The table lists the transverse speed of sound, effective electron mass and bulk modulus of 6 crystals of space group P4mm, calculated with PBE in VASP 6.6.1.

| crystal | transverse speed of sound (km/s) | electron mass (mₑ) | bulk modulus (GPa) |
|---|---|---|---|
| Cs2Na2TeS | 1.6 | 0.25 | 17 |
| K2Ca2BiAs | 1.7 | 0.18 | 19 |
| RbTaO3 | 2.9 | 0.43 | 87 |
| K2Ca2AsP | 2.2 | 0.26 | 23 |
| KNaLi2Se2 | 2.2 | 0.26 | 24 |
| SrTi2PbO6 | 2.6 | 0.72 | 73 |

Effective electron mass and transverse speed of sound tend to rise together in this table. Cs2Na2TeS and K2Ca2BiAs do not fit. The effective electron mass is larger for Cs2Na2TeS (0.25 mₑ against 0.18 mₑ), while the transverse speed of sound of Cs2Na2TeS is lower (1.6 km/s against 1.7 km/s). Of all entries, SrTi2PbO6 has the largest effective electron mass, at 0.72 mₑ, and K2Ca2BiAs the smallest, at 0.18 mₑ.